Table of point defects in crystals that contain thorium with computed maximum shift of a host atom and outward shift of the neighbours

We computed maximum shift of a host atom and outward shift of the neighbours with r2SCAN in the unnamed code for 10 point defects in crystals that contain thorium, and the table gives the results.

| crystal | crystal structure | defect | max. shift of a host atom (Å) | mean outward shift of neighbours (Å) |
|---|---|---|---|---|
| ThRu2Ge2 | I4/mmm | Ru vacancy, cell of 24 atoms | 0.196 | −0.192 |
| ThNi2 | cubic Laves | Th vacancy, cell of 23 atoms | 0.631 | −0.089 |
| ThRu2B2 | Fddd | B vacancy, cell of 29 atoms | 0.297 | −0.160 |
| ThCs2Cl6 | P-3m1 | Cs vacancy, cell of 26 atoms | 0.138 | 0.088 |
| ThRu3B2 | P6/mmm | Ru vacancy, cell of 35 atoms | 0.267 | 0.006 |
| ThAl4C4 | I4/m | C vacancy, cell of 26 atoms | 0.233 | 0.091 |
| ThPt2 | cubic Laves | Th-on-Pt antisite, cell of 24 atoms | 0.179 | 0.037 |
| ThCoSi3 | I4mm | Co vacancy, cell of 24 atoms | 0.042 | −0.015 |
| ThSc3As4 | Pm-3m | Sc-on-Th antisite, cell of 32 atoms | 0.097 | −0.097 |
| Th2Co17 | R-3m | Co vacancy (site 3 of 4), cell of 37 atoms | 0.141 | −0.077 |

Knowing the outward shift of the neighbours of a crystal here tells you little about its maximum shift of a host atom. The maximum shift of a host atom runs from 0.042 Å for the Co vacancy in ThCoSi3 up to 0.631 Å for the Th vacancy in ThNi2.